## Crystals of three elements: net spin moment per atom and density of states near the Fermi level

Calculations with SCAN in VASP gave the net spin moment per atom and density of states near the Fermi level of 7 crystals of three elements, which are collected in the table. Structural relaxation had been carried out earlier with r2SCAN, not with the method of these calculations.

```
crystal	net moment per atom (μB)	DOS within 0.2 eV of the Fermi level (states/eV per atom)
TiNbO4 (I-4m2)	0.11	0.429
TiVO4 (I-4m2)	0.17	0.530
V3MoO6 (R3)	0.61	0.615
LuMn2Si2 (I4/mmm)	0.88	0.536
LiFeSb (P4/nmm)	0.91	0.478
InCo4Bi (P-6m2)	0.93	1.182
MnFeP (P-62m)	1.49	0.290
```

- The largest net spin moment per atom in the table is that of MnFeP, at 1.49 μB, and the smallest is that of TiNbO4, at 0.11 μB.
- The values of the net spin moment per atom and of the density of states near the Fermi level appear unrelated in this table.
- A mean net spin moment per atom of 0.30 μB is found for the 3 crystals that contain oxygen, and one of 1.05 μB for the others.